For 7 crystals of space group P2_1/m, the table shows effective hole mass and mean nearest-neighbour distance. These are results of rev-vdW-DF2 calculations run in VASP. The column of mean atomic mass needs no calculation, only the formula.

\begin{tabular}{lrrr}
\hline
crystal & mean atomic mass (u) & hole mass (mₑ) & mean nearest-neighbour distance (Å) \\
\hline
PdSeO3 & 46.7 & 2.2 & 1.8100 \\
WMoTe3Se & 123.6 & 1.7 & 2.6400 \\
ZnSnO2 & 54.0 & 1.4 & 2.0461 \\
GeSnO2 & 55.8 & 0.6 & 2.0474 \\
GeSnS2 & 63.9 & 0.5 & 2.5200 \\
PtSnSe2S2 & 89.3 & 0.4 & 2.4892 \\
GeSnSe2 & 87.3 & 0.2 & 2.6525 \\
\hline
\end{tabular}

Of the crystals listed, GeSnSe2 has the largest mean nearest-neighbour distance (2.6525 Å). The smallest belongs to PdSeO3 (1.8100 Å). On the whole, the mean atomic mass is higher where the mean nearest-neighbour distance is larger. GeSnS2 goes against this. Its mean nearest-neighbour distance is larger than that of PtSnSe2S2 (2.5200 Å against 2.4892 Å), yet its mean atomic mass is lower (63.9 u against 89.3 u).